**Crystals of three elements: calculated elastic constant C11, density and elastic constant C12**

Calculations with PET-OMAD-S in UPET 0.3.1 supply the elastic constant C11, density and elastic constant C12 of 14 crystals of three elements, and the table collects the results. The column for mean atomic mass stands apart from the rest, because it is determined by the formula rather than obtained from the calculations.

| crystal | C11 (GPa) | density (g/cm³) | mean atomic mass (u) | C12 (GPa) |
|---|---|---|---|---|
| Ti4GeC3 (P-43m) | 164 | 4.2 | 38 | 114.88 |
| Al5As2P3 (I-4m2) | 139 | 2.9 | 38 | 33.70 |
| NaYS2 (R-3m) | 104 | 3.3 | 44 | 28.12 |
| ScIn2N3 (P3m1) | 216 | 5.8 | 53 | 104.05 |
| Al3InAs4 (R3m) | 112 | 4.3 | 62 | 42.49 |
| InBAs2 (R3m) | 93 | 5.6 | 69 | 40.86 |
| Na2Ca3Te4 (P-43m) | 26 | 3.1 | 75 | 14.43 |
| ZrPdGe (half-Heusler) | 170 | 7.9 | 90 | 108.51 |
| Tl2TeS4 (I4/m) | 31 | 5.7 | 95 | −8.12 |
| Hf3As2S3 (P-62m) | 230 | 8.2 | 98 | 99.72 |
| MgCdTe2 (P3m1) | 55 | 4.8 | 98 | 31.82 |
| ReTeS (F-43m) | 126 | 9.1 | 115 | 66.67 |
| Ge3Pb5C2 (I-4m2) | 80 | 8.2 | 128 | 34.51 |
| SrSnBi2 (I4/mmm) | 53 | 8.6 | 156 | 44.59 |

On the whole, the elastic constant C12 and the elastic constant C11 rise together: where the elastic constant C12 is higher, the elastic constant C11 is mostly higher too, with some exceptions. Compare SrSnBi2 with Al5As2P3: SrSnBi2 has the higher elastic constant C12, 44.59 GPa against 33.70 GPa, while its elastic constant C11 of 53 GPa is lower than the 139 GPa of Al5As2P3.